# Calculated density of states near the Fermi level and work function for films with (001) faces

We ran PBE+rVV10L calculations in VASP 6.6.1 for 9 films with (001) faces, and the table gives their density of states near the Fermi level and work function. Before these calculations, the structures were relaxed with PBEsol.

```
crystal       crystal structure                    film  DOS within 0.2 eV of the Fermi level (states/eV per atom)  work function (eV)
TiAlSi(001)                   –  7 Å, Al at the surface                                                      0.825               4.517
ScN(001)              rock salt                   8.9 Å                                                      0.016               3.554
ZrN(001)              rock salt                   6.8 Å                                                      0.335               2.287
MoGe2(001)               I4/mmm                  12.3 Å                                                      0.629               4.425
Ir(001)                     fcc                  17.3 Å                                                      0.949               5.653
Li4RhH4(001)               I4/m                   4.1 Å                                                      0.241               3.108
TiMoSi(001)                   –  7 Å, Mo at the surface                                                      0.743               4.809
LaC2(001)                I4/mmm                  13.1 Å                                                      0.339               4.069
RhO2(001)                rutile                   7.7 Å                                                      0.884               5.440
```

There is a tendency for the density of states near the Fermi level to be higher in crystals whose work function is larger. ScN(001) and ZrN(001) go against this. The work function is 3.554 eV for ScN(001) and 2.287 eV for ZrN(001), while the density of states near the Fermi level is 0.016 states/eV per atom for ScN(001) and 0.335 states/eV per atom for ZrN(001), so ScN(001) has the lower density of states near the Fermi level despite its larger work function. For the work function, the two ends of the table are ZrN(001) at 2.287 eV and Ir(001) at 5.653 eV.